### Crystals of space group C2/m: volume per atom and Young's modulus

I ran PET-OMAD-S calculations in UPET for 11 crystals of space group C2/m. The table gives their volume per atom and Young's modulus. The mean atomic mass is not a result of the calculations. It follows from the formula.

| crystal | mean atomic mass (u) | volume per atom (Å³) | Young's modulus (GPa) |
|---|---|---|---|
| Ru3WO8 | 51 | 10.579 | 270 |
| W6C5 | 106 | 10.745 | 482 |
| Ta5NbC6 | 89 | 10.959 | 394 |
| Sc10GaInN12 | 33 | 11.132 | 334 |
| Hf2TaC3 | 96 | 11.729 | 425 |
| CaMgC2N4 | 18 | 12.480 | 64 |
| Hf8C3N3 | 108 | 13.463 | 304 |
| AgAuPd6Sn4 | 118 | 16.864 | 75 |
| Al5Tl2 | 78 | 20.682 | 35 |
| CaAs3 | 66 | 22.244 | 68 |
| Sn4Te2SeS | 105 | 27.836 | 57 |

Crystals with a larger volume per atom mostly have a lower Young's modulus. It is a tendency, not a strict rule. Against this, Hf2TaC3 has a larger volume per atom than Ru3WO8 (11.729 Å³ against 10.579 Å³). Its Young's modulus, 425 GPa, is higher than that of Ru3WO8, 270 GPa.

5 crystals in the table contain carbon. Their mean Young's modulus is 334 GPa, against 140 GPa for the others. Ru3WO8 has a volume per atom of 10.579 Å³ and W6C5 one of 10.745 Å³, nearly the same. The Young's modulus is 270 GPa for Ru3WO8 but 482 GPa for W6C5.